**Crystals that contain nitrogen: longitudinal speed of sound and product of resistivity and mean free path**

Listed in this table are 10 crystals that contain nitrogen, together with their longitudinal speed of sound and product of resistivity and mean free path. All values were calculated with r2SCAN using the unnamed code.

| crystal | longitudinal speed of sound (km/s) | resistivity × mean free path (×10⁻¹⁶ Ω m²) |
|---|---|---|
| HfN (rock salt) | 6.04 | 6.581 |
| TaVN (P3m1) | 6.25 | 9.682 |
| Hf2TaC2N (P3m1) | 6.25 | 13.404 |
| TiWN (Pmn2_1) | 6.54 | 10.803 |
| Zr2TaC2N (P3m1) | 7.41 | 12.735 |
| ZrTiN (Pmn2_1) | 7.43 | 14.751 |
| Zr2HfCN2 (I4/mmm) | 7.43 | 10.194 |
| Zr3CN2 (I4/mmm) | 8.33 | 10.505 |
| Ti2MoN3 (I4/mmm) | 8.67 | 6.330 |
| VN (WC type) | 10.72 | 65.852 |

Of the crystals in the table, VN has the highest longitudinal speed of sound, at 10.72 km/s, and HfN the lowest, at 6.04 km/s. The values of the longitudinal speed of sound and those of the product of resistivity and mean free path vary independently of one another, as far as this table shows. A mean longitudinal speed of sound of 6.57 km/s is found for the 3 crystals that contain hafnium, and one of 7.91 km/s for all other crystals in the table.